The density of states near the Fermi level and work function reported here for 6 films that contain tin are calculated values. I obtained them with revPBE, as implemented in SIESTA, and list them in the table. Before these calculations, I had relaxed all structures with PBEsol.

```
crystal          crystal structure                     film  DOS within 0.2 eV of the Fermi level (states/eV per atom)  work function (eV)
SrSnP(100)                  P4/nmm                    8.6 Å                                                       0.32               2.897
Cu2AgSn(100)                Pmn2_1                    6.7 Å                                                       0.37               4.330
Ga10Sn3C2(0001)                  –  12 Å, Sn at the surface                                                       0.47               4.453
VSnH(11-20)                  P-6m2                    6.5 Å                                                       0.74               3.780
LaSn2(100)                    Cmmm                    6.8 Å                                                       0.90               3.276
Rh2Sn(010)                    Pnma                    4.2 Å                                                       1.05               4.323
```

In this set, the work function is largest for Ga10Sn3C2(0001) and smallest for SrSnP(100), at 4.453 eV and 2.897 eV respectively. The densities of states near the Fermi level and work functions in the table do not vary together in any evident manner. I find a clear difference in density of states near the Fermi level between Cu2AgSn(100) and Rh2Sn(010), 0.37 states/eV per atom against 1.05 states/eV per atom, even though their work functions are close at 4.330 eV and 4.323 eV.